# Volume per atom, net spin moment per atom and formation energy for a set of crystals of space group P2/m

This table holds calculated volume per atom, net spin moment per atom and formation energy for 13 crystals of space group P2/m. The method is PBE, the program VASP.

| crystal | volume per atom (Å³) | net moment per atom (μB) | formation energy (eV/atom) |
|---|---|---|---|
| V11MnB6C2 | 9.57 | 0.000 | −0.65 |
| MnMo3N4 | 9.65 | 0.165 | −0.34 |
| Zr2Hf2In5Ni2 | 20.40 | 0.000 | −0.33 |
| Fe3NiAs8 | 15.60 | 0.076 | −0.26 |
| Zr4Mn2In5 | 21.05 | 0.216 | −0.22 |
| Ti4In5Fe2 | 18.30 | 0.000 | −0.21 |
| V7Cr2Ni6 | 11.98 | 0.000 | −0.14 |
| MnFe2Pd3 | 14.23 | 1.792 | −0.09 |
| FeNi | 11.33 | 1.626 | −0.03 |
| CrFe4Sb10 | 20.99 | 0.383 | 0.00 |
| ZnFe6Ge | 12.28 | 1.730 | 0.05 |
| Co5Ru | 11.47 | 1.409 | 0.11 |
| Ni4HCl | 12.33 | 0.317 | 0.19 |

For the 3 crystals that contain indium, the mean net spin moment per atom is 0.072 μB. For the rest it is 0.750 μB. As a rule, where the formation energy is higher, the net spin moment per atom is larger too.

Against this tendency, Ni4HCl has a higher formation energy than MnFe2Pd3 (0.19 eV/atom against −0.09 eV/atom) and yet a smaller net spin moment per atom (0.317 μB against 1.792 μB). The tendency also fails for Ti4In5Fe2 and MnMo3N4: with −0.21 eV/atom against −0.34 eV/atom, Ti4In5Fe2 has a higher formation energy, while its net spin moment per atom of 0.000 μB is smaller than MnMo3N4's 0.165 μB.